Crystals of four elements: Debye temperature and elastic constant C44

In SevenNet, with SevenNet-0, the Debye temperature and elastic constant C44 were calculated for 14 crystals of four elements, and the table reports the results.

```
crystal              elastic Debye temperature (K)  C44 (GPa)
Hf2NbCN2 (P-3m1)                               425      122.0
Al2CoCuRu2 (P4/mmm)                            370       95.8
K2NbSbO6 (P4/mmm)                              653       90.7
Sr2HfSnO6 (P4/m)                               486       84.1
ZrVCN (R3m)                                    465       62.8
Mg2SiSnO6 (R3)                                 626       62.4
Co3Pd3Si2Ge (P-6)                              340       57.9
Hf3Fe3Ge2Pb (P-62m)                            239       49.8
LiScRhSb (F-43m)                               223       41.9
ZnAlGaSe4 (I-4)                                240       27.5
Li3LaBiP (P3m1)                                243       20.7
InNi2AgBi (P3m1)                               179       17.6
Mg2HgTe2Se (P3m1)                              162       11.3
MgCd3Te2Se2 (P3m1)                             156       10.2
```

- Among these crystals, Hf2NbCN2 has the highest elastic constant C44, at 122.0 GPa, while MgCd3Te2Se2 has the lowest, at 10.2 GPa.
- Taken over the whole table, a higher elastic constant C44 is mostly found together with a higher Debye temperature.
- An exception is Mg2SiSnO6 against Al2CoCuRu2: Mg2SiSnO6 has the higher Debye temperature of the two (626 K against 370 K), yet its elastic constant C44 of 62.4 GPa is lower than that of Al2CoCuRu2 (95.8 GPa).